Using SIESTA 5.4.2 with RPBE, we obtained the lattice parameter c and formation energy of 7 crystals of the NiAs type, listed below. We list the mean atomic mass for reference. It follows from the formula.

```
crystal  mean atomic mass (u)  c (Å)  formation energy (eV/atom)
SiC                     20.05  4.794                       0.573
NiSi                    43.39  4.853                      -0.316
ZrC                     51.62  5.315                      -0.777
NbN                     53.46  5.616                      -1.160
NbP                     61.94  6.745                      -0.947
GaAs                    72.32  6.444                      -0.007
HfN                     96.25  5.713                      -1.396
```

Crystals with a larger lattice parameter c tend to have a higher mean atomic mass as well. Compare NbP and HfN: the lattice parameter c is larger for NbP (6.745 Å against 5.713 Å), while the mean atomic mass of NbP is lower (61.94 u against 96.25 u). Among these crystals, NbP has the largest lattice parameter c (6.745 Å) and SiC the smallest (4.794 Å).